# Point defects in crystals that contain tantalum compared by gap between filled and empty levels and distance to the site's neighbours

We calculated the gap between filled and empty levels and distance to the site's neighbours of 9 point defects in crystals that contain tantalum with PBEsol in the unnamed code, and the results are listed below.

```
crystal   crystal structure                      defect  gap between filled and empty levels (eV)  mean distance to neighbours (Å)
Ta2VO6             P4_2/mnm  Bi-doped, cell of 36 atoms                                      0.00                           2.2734
TaCu3Se4              P-43m  Sb-doped, cell of 32 atoms                                      0.00                           2.6020
Ta2NiO6            P4_2/mnm  Ga-doped, cell of 36 atoms                                      0.00                           2.0119
Ta3S5                    P1  Nb-doped, cell of 32 atoms                                      0.00                           2.4427
LaTaO4               Cmc2_1  Hf-doped, cell of 24 atoms                                      0.00                           2.5086
LuYTa2O8                 C2                     12.5% N                                      0.19                           1.9907
Ta3VO10                  Pm                      2.5% N                                      0.40                           1.9829
Ca2Ta2O7              Fd-3m  Se-doped, cell of 44 atoms                                      1.74                           2.4236
LiTaO3                  R3c   V-doped, cell of 70 atoms                                      2.81                           1.9148
```

The distance to the site's neighbours and the gap between filled and empty levels mostly pull in opposite directions here: a larger distance to the site's neighbours usually comes with a smaller gap between filled and empty levels. Se-doped Ca2Ta2O7 goes against this: its distance to the site's neighbours is larger than that of Ga-doped Ta2NiO6 (2.4236 Å against 2.0119 Å), yet its gap between filled and empty levels is larger (1.74 eV against 0.00 eV). Compare Nb-doped Ta3S5 with Se-doped Ca2Ta2O7: the distance to the site's neighbours is almost equal, 2.4427 Å against 2.4236 Å, while the gap between filled and empty levels is 0.00 eV against 1.74 eV.